# Films with (111) faces that contain oxygen: ionisation energy, band gap and electron affinity

For this report I calculated the ionisation energy, band gap and electron affinity of 6 films with (111) faces that contain oxygen, using HSE06@PBE in GPAW, and the results are gathered in the table below. The crystal structures had already been relaxed with PBEsol before these calculations were done.

| crystal | crystal structure | film | ionisation energy (eV) | band gap (eV) | electron affinity (eV) |
|---|---|---|---|---|---|
| Li2O(111) | antifluorite | 10.6 Å | 5.2 | 4.3 | 0.886 |
| Na3LiO2(111) | – | 13 Å, Li at the surface | 5.5 | 3.6 | 1.886 |
| Na2O(111) | antifluorite | 9.6 Å | 4.3 | 3.0 | 1.349 |
| KNa3O2(111) | – | 13 Å, K at the surface | 2.9 | 1.8 | 1.120 |
| Na3AgO2(111) | – | 13 Å, Ag at the surface | 5.6 | 1.5 | 4.047 |
| Li8Ag2O5(111) | – | 13 Å, Ag at the surface | 5.9 | 1.3 | 4.592 |

In most cases a higher ionisation energy goes with a larger electron affinity. Li2O(111) and Na2O(111) are a case where the tendency fails, since Li2O(111) has the higher ionisation energy (5.2 eV compared with 4.3 eV) but an electron affinity that is smaller (0.886 eV compared with 1.349 eV).